Computed gap between filled and empty levels and maximum atomic spin moment of selected point defects in crystals that contain chlorine

For 6 point defects in crystals that contain chlorine, the table lists gap between filled and empty levels and maximum atomic spin moment as calculated at the RPBE level in SIESTA. All structures used here had first been relaxed with PBEsol.

| crystal | crystal structure | defect | gap between filled and empty levels (eV) | max. spin moment of an atom (μB) |
|---|---|---|---|---|
| PbCl2 | – | 7.14% Te, sheet | 0.00 | 0.63 |
| K2BrCl | R-3m | Cl vacancy, cell of 27 atoms | 0.03 | 0.13 |
| Cs4IClF2 | P4/m | Te-doped, cell of 32 atoms | 0.44 | 0.75 |
| CdHClO | P6_3mc | H vacancy, cell of 31 atoms | 0.46 | 0.85 |
| LuYCl6 | – | Te-doped, sheet, cell of 32 atoms | 0.78 | 0.90 |
| Cs3Rb3IBr2Cl3 | Cmm2 | Cs vacancy (next to 2 Br, 4 Cl, 4 Cs, 2 I and 2 Rb), cell of 35 atoms | 0.00 | 0.19 |

Where the maximum atomic spin moment is larger, the gap between filled and empty levels tends to be larger too. PbCl2 with 7.14% Te and the Cl vacancy in K2BrCl go against this: PbCl2 with 7.14% Te has the larger maximum atomic spin moment of the two (0.63 μB against 0.13 μB), yet its gap between filled and empty levels is smaller (0.00 eV against 0.03 eV).